We calculated the outward shift of the neighbours, maximum shift of a host atom and defect formation energy of 9 point defects in crystals that contain germanium with PET-OMAD-S, running UPET 0.3.1, and the values are set out in the table below.

| crystal | crystal structure | defect | mean outward shift of neighbours (Å) | max. shift of a host atom (Å) | defect formation energy (eV) |
|---|---|---|---|---|---|
| Si2Ge5C | P3m1 | Ge-on-C antisite, −0.5% biaxial strain in the (0001) plane, cell of 32 atoms | 0.339 | 0.339 | -1.9 |
| SiGe4Sn | Cm | Ge-on-Sn antisite (next to 2 Ge and 2 Si), cell of 36 atoms | -0.132 | 0.139 | -0.1 |
| Si2Ge3Sn | P3m1 | Si-on-Ge antisite (next to 4 Ge), cell of 24 atoms | -0.038 | 0.041 | 0.1 |
| Ti2SiGe | C2/m | Ti-on-Ge antisite, cell of 32 atoms | -0.028 | 0.186 | 0.3 |
| GeSb2Te4 | R-3m | Ge vacancy, cell of 27 atoms | -0.059 | 0.270 | 0.8 |
| SiGeSn | P3m1 | Si vacancy (next to 3 Si and 1 Sn), cell of 23 atoms | -0.471 | 1.964 | 1.2 |
| PdPtSiGe | Pmn2_1 | Pd vacancy, cell of 31 atoms | -0.087 | 0.232 | 1.6 |
| W4Si7Ge | Amm2 | Si vacancy (site 4 of 5), cell of 23 atoms | -0.026 | 0.150 | 2.4 |
| TiSiGe | Fdd2 | Ti vacancy, cell of 35 atoms | -0.044 | 0.143 | 3.6 |

Among the crystals of the table, the Ti vacancy in TiSiGe had the highest defect formation energy, at 3.6 eV, and the Ge-on-C antisite in Si2Ge5C the lowest, at -1.9 eV. The values of the defect formation energy were scattered without a clear pattern when set against the outward shift of the neighbours.